### The density and lattice parameter a of crystals of space group C222 that contain copper

The table lists the calculated density and lattice parameter a of 9 crystals of space group C222 that contain copper, obtained at the PBEsol level with VASP 6.6.1. The average atomic mass came from the formula alone, not from the calculations.

```
crystal   density (g/cm³)  mean atomic mass (u)  a (Å)
CoCuSn8               7.9                 107.2   6.29
Al8CoCu3              4.5                  38.8   4.76
Al8Cu3Ag              4.7                  42.9   4.93
Mg3Cu5                5.8                  48.8   5.28
CuAuSn8               8.3                 121.0   6.43
CuSn8Sb               7.3                 113.5   6.48
Mg3CuAg4              7.1                  71.0   5.55
Be2CuH6               2.1                   9.7   4.39
TiAl8Cu3              4.1                  37.9   5.04
```

Where the mean atomic mass was higher, the lattice parameter a was usually larger too. One exception was Al8CoCu3 compared with TiAl8Cu3. Its mean atomic mass was higher, at 38.8 u versus 37.9 u, but its lattice parameter a, at 4.76 Å, was smaller than the 5.04 Å of TiAl8Cu3. No crystal in the table exceeded the lattice parameter a of CuSn8Sb, which came to 6.48 Å, and none fell below the 4.39 Å of Be2CuH6. Averaged over the 3 crystals that contain tin, the lattice parameter a came to 6.40 Å. For the others it was 4.99 Å.